# Formation energy, density, longitudinal speed of sound and transverse speed of sound for a set of crystals of three elements

I ran PET-OMat-S calculations in UPET 0.3.1 for 16 crystals of three elements, and the table below gives the formation energy, density, longitudinal speed of sound and transverse speed of sound that came out of them.

| crystal | structure | formation energy (eV/atom) | density (g/cm³) | longitudinal speed of sound (km/s) | transverse speed of sound (km/s) |
|---|---|---|---|---|---|
| Al6InN7 | R-3m | -0.986 | 4.91 | 9.736 | 5.80 |
| Al8P3N5 | P3m1 | -0.868 | 2.85 | 8.235 | 4.30 |
| ZrNiSi2 | P4/mmm | -0.480 | 5.88 | 5.879 | 3.06 |
| KFeTe2 | C2/c | -0.408 | 4.39 | 2.164 | 1.09 |
| GaAlAs2 | P3m1 | -0.402 | 4.32 | 5.171 | 3.02 |
| NbWSi4 | Cmmm | -0.387 | 7.57 | 7.019 | 4.26 |
| Al5Cu4Ag | C2/m | -0.170 | 5.58 | 5.532 | 3.06 |
| Fe4Ni3Pt | P4/mmm | -0.109 | 10.36 | 5.247 | 2.90 |
| YRu3Sn2 | P6/mmm | -0.109 | 8.86 | 4.938 | 2.56 |
| TaAl2Co | Fmmm | -0.092 | 8.23 | 4.723 | 2.01 |
| Ti2CuAg | P4mm | -0.087 | 7.04 | 5.092 | 2.65 |
| Al2CuAg2 | R3m | -0.033 | 6.93 | 4.539 | 2.24 |
| Mn4FeCo3 | P4/mmm | -0.016 | 8.23 | 6.008 | 3.42 |
| CoAgAs4 | P2_1/c | -0.014 | 7.18 | 4.587 | 2.44 |
| Co5Ni4Pt | P3m1 | 0.033 | 10.46 | 5.492 | 2.95 |
| NiRu2Mo | P-6m2 | 0.096 | 10.85 | 5.937 | 3.09 |

The longitudinal speed of sound follows the transverse speed of sound fairly well, in the sense that crystals whose transverse speed of sound is higher mostly have a higher longitudinal speed of sound too. GaAlAs2 and Fe4Ni3Pt go against the trend. With a transverse speed of sound of 3.02 km/s, GaAlAs2 lies above Fe4Ni3Pt at 2.90 km/s, while its longitudinal speed of sound is lower, at 5.171 km/s against 5.247 km/s. No crystal in the table has a transverse speed of sound above that of Al6InN7, which is 5.80 km/s, or below that of KFeTe2, which is 1.09 km/s.